Crystals that contain tantalum and their density, formation energy and mean nearest-neighbour distance

We consider here 7 crystals that contain tantalum, whose density, formation energy and mean nearest-neighbour distance were computed with MACE-MPA-0 in MACE and are listed in the table that follows. The column giving the mean atomic mass is derived from the formula, not from the calculations.

| crystal | structure | density (g/cm³) | formation energy (eV/atom) | mean atomic mass (u) | mean nearest-neighbour distance (Å) |
|---|---|---|---|---|---|
| Li2TaNbO6 | R-3 | 5.78 | -2.7439 | 38.37 | 2.0050 |
| TiTaPb2O6 | I4/m | 9.28 | -2.3549 | 73.92 | 2.1617 |
| Ta4AlC3 | P6_3/mmc | 12.90 | -0.6315 | 98.35 | 2.2733 |
| Ta2Si | CdI2 type | 12.76 | 0.0010 | 129.99 | 2.5233 |
| TaNbAsP | Pmm2 | 9.54 | -0.7453 | 94.94 | 2.5469 |
| HfTa3Se8 | I-42m | 8.41 | -0.4980 | 112.76 | 2.6156 |
| Hf3Ta2 | P3m1 | 14.42 | 0.1693 | 179.47 | 3.0438 |

On the whole, crystals with a higher formation energy also have a larger mean nearest-neighbour distance, though the tendency is not without exceptions. Compare Ta4AlC3 with TaNbAsP. With -0.6315 eV/atom against -0.7453 eV/atom, Ta4AlC3 has a higher formation energy, yet its mean nearest-neighbour distance of 2.2733 Å is smaller than the 2.5469 Å of TaNbAsP.